For 10 point defects in crystals that contain cadmium, we calculated density of states near the Fermi level, defect formation energy and outward shift of the neighbours with PBEsol, using VASP 6.6.1. The results are given in the following table.

| crystal | crystal structure | defect | DOS within 0.4 eV of the Fermi level (states/eV per atom) | defect formation energy (eV) | mean outward shift of neighbours (Å) |
|---|---|---|---|---|---|
| Cd3Os4Si3 | C2/m | Si vacancy (next to 2 Cd, 5 Os and 5 Si), cell of 29 atoms | 0.7 | 2.6 | −0.1 |
| CdPt3 | Cu3Au type | Pt vacancy, cell of 31 atoms | 0.8 | 1.3 | 0.0 |
| MgCdAg2 | Heusler | Mg-on-Cd antisite, cell of 32 atoms | 0.3 | −0.3 | 0.0 |
| Zr5CdPb3 | P6_3/mcm | Cd-on-Pb antisite, cell of 36 atoms | 0.8 | 0.9 | 0.0 |
| Ti4AlCdC2 | P-6m2 | Cd vacancy, cell of 31 atoms | 0.6 | 1.8 | 0.0 |
| Li3Cd | Fm-3m | Li-on-Cd antisite, cell of 32 atoms | 0.4 | 0.0 | 0.0 |
| Al8CdCu3 | Cmmm | Cd-on-Al antisite (next to 5 Al, 2 Cd and 2 Cu), cell of 24 atoms | 0.3 | 0.4 | 0.0 |
| CdAg | CsCl type | Cd-on-Ag antisite, cell of 32 atoms | 0.2 | 0.3 | 0.0 |
| NaScCdHg | P4mm | Na-on-Cd antisite, cell of 32 atoms | 0.7 | 0.6 | 0.1 |
| CdPbTe2 | R-3m | Pb-on-Cd antisite, cell of 28 atoms | 0.1 | −0.2 | 0.1 |

The defect formation energy ranges from −0.3 eV for the Mg-on-Cd antisite in MgCdAg2 to 2.6 eV for the Si vacancy in Cd3Os4Si3. When the crystals are compared pairwise, the one with the higher density of states near the Fermi level mostly has the higher defect formation energy too. Not every pair follows the rule. For the Pt vacancy in CdPt3 the density of states near the Fermi level is 0.8 states/eV per atom and for the Si vacancy in Cd3Os4Si3 it is 0.7 states/eV per atom, yet the defect formation energy of the Pt vacancy in CdPt3 (1.3 eV) is lower than that of the Si vacancy in Cd3Os4Si3 (2.6 eV).

All defects considered are neutral. Their energies are given for atoms exchanged with the pure elements.